Below you'll find density of states near the Fermi level, surface energy, work function and mean nearest-neighbour distance of 12 films that contain copper, as calculated with PBEsol in the unnamed code.

```
crystal,crystal structure,film,DOS within 0.2 eV of the Fermi level (states/eV per atom),surface energy (J/m²),work function (eV),mean nearest-neighbour distance (Å)
SrCu2N2(110),P2/m,10.0 Å,0.7,0.2,3.55,1.9855
Ba2Cu3O5(100),Cmmm,7.9 Å,0.8,0.7,4.08,1.9937
ScCu2N2Cl(11-20),P-6m2,9.5 Å,0.7,0.6,4.70,2.0134
FeNiCu(11-20),P3m1,5.0 Å,0.9,2.4,4.44,2.3845
CoCuAg(11-20),P3m1,6.6 Å,0.9,1.5,4.45,2.4417
Al4CuRu(100),I422,11.9 Å,0.5,1.9,4.17,2.4897
V3Cu2(001),I4/mmm,20.6 Å,0.9,2.3,4.64,2.5114
Cu5Ir(100),C2/m,12.5 Å,0.6,1.8,5.14,2.5210
ThCu2Ge2(100),I4/mmm,8.3 Å,0.5,1.6,4.12,2.5289
CuSn(10-10),NiAs type,7.1 Å,0.5,1.0,4.28,2.5300
Al3Cu2(010),C2/m,4.4 Å,0.4,1.4,4.09,2.5493
In2CuAu3(110),P4mm,10.0 Å,0.3,0.6,4.67,2.7760
```

Crystals with a higher density of states near the Fermi level mostly have a smaller mean nearest-neighbour distance, though not in every case. Not every crystal follows the trend. For CoCuAg(11-20) the density of states near the Fermi level is 0.9 states/eV per atom, higher than the 0.7 states/eV per atom of SrCu2N2(110), and still its mean nearest-neighbour distance (2.4417 Å) is larger than that of SrCu2N2(110) (1.9855 Å). Of all entries, In2CuAu3(110) shows the largest mean nearest-neighbour distance, 2.7760 Å, and SrCu2N2(110) the smallest, 1.9855 Å.